Calculated maximum zone-centre phonon frequency without LO shift, elastic constant C12 and shear modulus of crystals of four elements

For 19 crystals of four elements I calculated the maximum zone-centre phonon frequency without LO shift, elastic constant C12 and shear modulus with PET-MAD-S 1.6, running the calculations in UPET. The table lists the results. The column with the mean atomic mass comes from the formulas, not from the calculations.

```
crystal,structure,"max. phonon at Γ, no LO shift (cm⁻¹)",mean atomic mass (u),C12 (GPa),shear modulus (GPa)
Si4GePbN8,R3m,894,36.02,126.2,184.70
HfTaNb2N4,P-6m2,687,75.16,162.7,184.35
Ta2NbCN2,P-6m2,699,82.47,131.3,180.96
HfWCN,P4/mmm,573,97.09,289.4,119.64
Hf6AlSiC4,P-6m2,611,97.84,83.1,115.04
La2TiMoN4,P-6m2,701,59.71,94.8,107.31
TiWGeC,R3m,646,79.09,111.6,78.41
Si4Ge2SnC3,P3m1,829,41.23,61.6,63.20
Y4Zn2CuIr,R-3m,176,92.77,51.4,35.31
CuGeAsS,R3m,373,60.79,48.1,34.49
TiAlCuW,F-43m,283,80.56,146.5,33.44
GeSnSeS,P4/mmm,99,75.59,57.0,29.07
AlIn2SbP2,I-4m2,383,73.39,32.2,28.70
BaPd2TeC,P4mm,349,97.96,40.1,24.25
Sr2Y2P2C,P-6m2,416,61.00,56.1,23.70
Li2AlInSe4,I-4,361,58.95,24.1,17.60
Ba4CdHgSn2,R-3m,98,137.47,17.4,17.18
LaCuNCl,R3m,672,62.98,48.5,11.47
NaSnIBr2,P4/mmm,77,85.68,7.4,6.56
```

As a rule, the shear modulus is higher where the elastic constant C12 is higher, though not in every case. Compare TiAlCuW with Hf6AlSiC4. With 146.5 GPa against 83.1 GPa, TiAlCuW has a higher elastic constant C12, yet its shear modulus of 33.44 GPa is lower than the 115.04 GPa of Hf6AlSiC4.

I find the highest elastic constant C12 for HfWCN (289.4 GPa) and the lowest elastic constant C12 for NaSnIBr2 (7.4 GPa). Averaged over the 3 crystals that contain tungsten, the elastic constant C12 is 182.5 GPa. For the rest it is 65.1 GPa.